# Outward shift of the neighbours, defect formation energy and maximum shift of a host atom for a set of point defects in crystals that contain tellurium

For 11 point defects in crystals that contain tellurium, the outward shift of the neighbours, defect formation energy and maximum shift of a host atom were calculated with MACE-MPA-0+D3(BJ), using MACE 0.3.16, and are given below.

| crystal | crystal structure | defect | mean outward shift of neighbours (Å) | defect formation energy (eV) | max. shift of a host atom (Å) |
|---|---|---|---|---|---|
| W2TeS3 | P3m1 | S vacancy (site 3 of 3), cell of 23 atoms | -0.020 | 3.6 | 0.04 |
| Bi2Sb2Te3S3 | R3m | Te-on-Sb antisite (site 1 of 2), cell of 30 atoms | 0.007 | 0.8 | 0.07 |
| Ga4Te3Se | P3m1 | Te-on-Se antisite, cell of 32 atoms | 0.084 | 0.4 | 0.08 |
| W4TeSe7 | P3m1 | W vacancy (site 3 of 4), cell of 35 atoms | -0.099 | 3.2 | 0.10 |
| WMo3Te2Se3S3 | Pm | Se vacancy (site 3 of 3), cell of 23 atoms | 0.033 | 2.9 | 0.13 |
| AlInCdTe4 | I-4 | Al-on-In antisite, cell of 35 atoms | -0.166 | -0.2 | 0.17 |
| Bi2Sb2Te3Se3 | R3m | Se vacancy (site 2 of 3), cell of 29 atoms | -0.168 | 2.0 | 0.19 |
| SnSb2Te2S2 | – | Sb vacancy (next to 3 S and 3 Te), sheet, cell of 27 atoms | 0.009 | 0.6 | 0.24 |
| Ga2In2TeSe3 | P3m1 | In-on-Te antisite, cell of 32 atoms | -0.284 | 1.2 | 0.32 |
| MgZnHgTe3 | P3m1 | Te-on-Zn antisite, cell of 24 atoms | 0.216 | 2.1 | 0.34 |
| TeO2 | P4_32_12 | Te vacancy, cell of 23 atoms | 0.327 | 1.5 | 1.02 |

In this set of crystals, the maximum shift of a host atom gave no clear indication of the defect formation energy. Splitting the table into the 3 crystals that contain tungsten and the rest gave mean defect formation energies of 3.2 eV and 1.1 eV. The highest defect formation energy in the table, 3.6 eV, was found for the S vacancy in W2TeS3. The lowest, -0.2 eV, was found for the Al-on-In antisite in AlInCdTe4. The defects were neutral, and their energies were for atoms exchanged with the pure elements.